The table lists the minimum direct gap, volume per atom and density of 17 crystals that contain scandium, calculated with HSE06 in the unnamed code. The mean atomic mass needs no calculation beyond the formula itself. These results say nothing about whether every crystal listed can actually be made. Some of them exist only on paper.

| crystal | structure | minimum direct gap (eV) | volume per atom (Å³) | mean atomic mass (u) | density (g/cm³) |
|---|---|---|---|---|---|
| ScAlIn2O6 | C2/m | 3.24 | 10.99 | 39.76 | 6.008 |
| ScN | rock salt | 2.00 | 11.30 | 29.48 | 4.330 |
| ScInB2O6 | R-3 | 6.30 | 10.24 | 27.74 | 4.498 |
| La2ScInO6 | P2_1/c | 5.24 | 13.63 | 53.36 | 6.502 |
| SrSc2TiO6 | P4/mmm | 1.18 | 12.39 | 32.14 | 4.307 |
| ScAlGa2O6 | C2/m | 3.61 | 10.11 | 30.74 | 5.050 |
| La2ScGaO6 | C2/m | 5.76 | 12.47 | 48.85 | 6.506 |
| La2ScInO6 | C2/m | 5.87 | 13.65 | 53.36 | 6.493 |
| Lu2ScAlO6 | C2/m | 5.56 | 11.08 | 51.79 | 7.763 |
| SrSc2ZrO6 | P4/mmm | 2.74 | 12.50 | 36.48 | 4.845 |
| ScGaB2O6 | R-3 | 6.67 | 9.28 | 23.23 | 4.157 |
| ScIn3C3 | P6_3/mmc | 1.11 | 15.31 | 60.78 | 6.590 |
| Sc2GeTe4 | I-4m2 | 0.81 | 28.89 | 96.13 | 5.525 |
| La2ScAlO6 | C2/m | 5.57 | 11.99 | 44.58 | 6.171 |
| ScAl3C3 | P6_3/mmc | 2.32 | 11.52 | 23.13 | 3.334 |
| Y2ScAlO6 | C2/m | 5.89 | 11.23 | 34.57 | 5.111 |
| ScGa3C3 | P6_3/mmc | 2.47 | 12.05 | 41.45 | 5.713 |

The highest density belongs to Lu2ScAlO6 (7.763 g/cm³) and the lowest to ScAl3C3 (3.334 g/cm³). On the whole, the density is higher where the mean atomic mass is higher. The tendency does not hold for Sc2GeTe4 and La2ScGaO6. Although Sc2GeTe4 has the higher mean atomic mass of the two (96.13 u, 48.85 u), its density of 5.525 g/cm³ is lower than the 6.506 g/cm³ of La2ScGaO6. The heavier atoms of Sc2GeTe4 would by themselves raise its density, but each occupies 28.89 Å³ against 12.47 Å³ in La2ScGaO6, and this makes Sc2GeTe4 the less dense crystal.